Density of states near the Fermi level and change in volume per atom across point defects in crystals that contain chromium

Table of density of states near the Fermi level and change in volume per atom for 11 point defects in crystals that contain chromium. The calculations were done in Quantum ESPRESSO with PBEsol.

```
crystal     crystal structure                      defect  DOS within 0.4 eV of the Fermi level (states/eV per atom)  change in volume (%)
Ti3CrN4                 Pm-3m                      25% Cl                                                      0.551                16.342
TiCr3Al2C2               P3m1                    16.7% Nb                                                      0.675                 4.206
NbCrMo2N4               P-6m2  In-doped, cell of 32 atoms                                                      0.363                 3.344
TiCrP                   P-62m                    16.7% As                                                      0.617                 2.025
V3Cr                    Fm-3m  Zr-doped, cell of 32 atoms                                                      1.350                 1.963
Cr                        bcc                    6.25% Ti                                                      0.642                 1.937
Cr2AlC               P6_3/mmc                    12.5% In                                                      0.860                 1.671
CrCo2Si               Heusler  Fe-doped, cell of 32 atoms                                                      0.708                 0.059
CrB                      Cmcm   C-doped, cell of 24 atoms                                                      0.686                -0.638
NbCr2             cubic Laves   V-doped, cell of 24 atoms                                                      1.145                -1.208
TaNbCr4                 F-43m  Mn-doped, cell of 24 atoms                                                      0.982                -1.372
```

Change in volume per atom and density of states near the Fermi level tend to move in opposite directions here: where the change in volume per atom is larger, the density of states near the Fermi level is mostly lower. Compare Zr-doped V3Cr with C-doped CrB: change in volume per atom is 1.963 % and -0.638 %, density of states near the Fermi level is 1.350 states/eV per atom and 0.686 states/eV per atom. So Zr-doped V3Cr has the larger change in volume per atom but the higher density of states near the Fermi level.

Zr-doped V3Cr comes out with the highest density of states near the Fermi level, 1.350 states/eV per atom. The lowest density of states near the Fermi level belongs to In-doped NbCrMo2N4, at 0.363 states/eV per atom. For Zr-doped V3Cr and Cr with 6.25% Ti the change in volume per atom is close, 1.963 % against 1.937 %. The density of states near the Fermi level is not: 1.350 states/eV per atom against 0.642 states/eV per atom.